## Calculated effective electron mass and band gap of crystals that contain bromine

The values in the table below are the effective electron mass and band gap of 11 crystals that contain bromine, calculated with PBEsol using FLEUR. The geometries come from an earlier relaxation with PBE, not from these calculations. Unlike the other columns, the mean atomic mass was not calculated but simply taken from the formula.

| crystal | structure | electron mass (mₑ) | band gap (eV) | mean atomic mass (u) |
|---|---|---|---|---|
| LiCuIBr | R3m | 0.232 | 1.088 | 69.32 |
| Tl3I2Br | P-6m2 | 0.258 | 1.896 | 157.81 |
| SrBrF | P4/nmm | 0.323 | 4.782 | 62.17 |
| LiBr | rock salt | 0.340 | 4.743 | 43.42 |
| Li4Br3Cl | Pm-3m | 0.367 | 5.007 | 37.87 |
| Cs2Li2Br3Cl | P4mm | 0.373 | 3.959 | 69.36 |
| Rb2SnBr6 | Fm-3m | 0.376 | 1.237 | 85.45 |
| Li2BrCl | P4/mmm | 0.394 | 5.293 | 32.31 |
| Cs2Li2BrCl3 | P-4m2 | 0.402 | 4.417 | 58.24 |
| CsRbTeBr6 | F-43m | 0.471 | 2.075 | 91.71 |
| MgPb2Br6 | P-3m1 | 0.529 | 2.590 | 102.01 |

The mean atomic mass and the band gap broadly run against each other here, so that a higher mean atomic mass usually comes with a smaller band gap. An example that does not follow the pattern is MgPb2Br6, whose mean atomic mass of 102.01 u exceeds the 69.32 u of LiCuIBr, while the band gap of MgPb2Br6 (2.590 eV) is larger than that of LiCuIBr (1.088 eV). Averaged over the 4 crystals that contain chlorine, the band gap is 4.669 eV, compared with 2.630 eV for the rest.